# Single layers, calculated mean nearest-neighbour distance and in-plane Young's modulus

Below are mean nearest-neighbour distance and in-plane Young's modulus of 10 single layers. All values were calculated with optB88-vdW in CP2K.

```
crystal  mean nearest-neighbour distance (Å)  in-plane Young's modulus (N/m)
PbI2                                  3.2898                              14
PbBr2                                 3.0944                              14
Sb2Te3                                3.0939                              58
ZrSe2                                 2.7122                              64
ZrSnS4                                2.5794                              59
ZrS2                                  2.5770                              75
HfSnS4                                2.5694                              64
NbS2                                  2.4998                              88
TiSnS4                                2.4867                              63
IrO2                                  2.0253                             132
```

Mean nearest-neighbour distance is largest for PbI2 (3.2898 Å) and smallest for IrO2 (2.0253 Å). In-plane Young's modulus tends to be lower where mean nearest-neighbour distance is larger. One exception: the mean nearest-neighbour distance of ZrS2 is larger than that of TiSnS4, 2.5770 Å against 2.4867 Å, yet its in-plane Young's modulus, 75 N/m, is higher than 63 N/m.